# Densities of crystals with the rock-salt structure

Calculations with PBE0 in VASP 6.6.1 were performed for 12 crystals with the rock-salt structure, and the resulting densities are collected in the table below. It should be noted that the mean atomic mass is taken from the formula rather than from the calculations.

| crystal | density (g/cm³) | mean atomic mass (u) |
|---|---|---|
| LiCl | 2.12 | 21 |
| NaCl | 2.16 | 29 |
| NaF | 2.79 | 21 |
| KI | 3.01 | 83 |
| RbBr | 3.28 | 83 |
| MgO | 3.62 | 20 |
| NaI | 3.68 | 75 |
| BaTe | 4.99 | 132 |
| GaAs | 6.39 | 72 |
| PbTe | 8.08 | 167 |
| PbSe | 8.10 | 143 |
| HfB | 11.27 | 95 |

HfB is found to have the highest density in the table (11.27 g/cm³), while LiCl has the lowest (2.12 g/cm³). A higher density tends to go with a higher mean atomic mass in this table. This does not hold for MgO and NaCl. The density of MgO is higher (3.62 g/cm³ against 2.16 g/cm³), but its mean atomic mass is lower (20 u against 29 u). The lower density of NaCl compared with MgO results from the room taken up by its atoms: the volume per atom is 22.50 Å³ for NaCl against 9.25 Å³ for MgO. The mean atomic mass of NaCl is in fact larger, but density is mass per volume, and the difference in volume is the greater effect. Taken together, the 3 crystals that contain sodium give a mean density of 2.88 g/cm³, the remaining ones a mean of 5.65 g/cm³.